## Change in volume per atom and distance to the site's neighbours of hydrogen-doped crystals that contain oxygen

Listed below are 7 hydrogen-doped crystals that contain oxygen together with their change in volume per atom and distance to the site's neighbours. All values were calculated with r2SCAN using the unnamed plane-wave code.

| crystal | crystal structure | defect | change in volume (%) | mean distance to neighbours (Å) |
|---|---|---|---|---|
| CuO | P4_2/mmc | H-doped, cell of 32 atoms | -1.30 | 1.80 |
| Zr2HfTiO8 | I-42m | H-doped, cell of 24 atoms | -0.32 | 1.90 |
| OsO3 | ReO3 type | H-doped, cell of 32 atoms | -1.20 | 1.90 |
| PbTiO3 | P4mm | H-doped, cell of 30 atoms | -4.30 | 1.94 |
| TaNbO5 | Pm | H-doped, cell of 28 atoms | -0.53 | 1.96 |
| SrTiO3 | cubic perovskite | H-doped, cell of 40 atoms | 0.18 | 2.02 |
| LiNbO3 | R3c | H-doped, cell of 40 atoms | 0.21 | 2.17 |

The change in volume per atom of H-doped LiNbO3, 0.21 %, is the largest value in the table. At the other end, -4.30 % is obtained for H-doped PbTiO3. When the crystals are compared by change in volume per atom, those with the larger values are mostly found to have a larger distance to the site's neighbours too. This does not hold for every pair. H-doped Zr2HfTiO8 has a larger change in volume per atom than H-doped PbTiO3 (-0.32 % against -4.30 %), but a smaller distance to the site's neighbours (1.90 Å against 1.94 Å).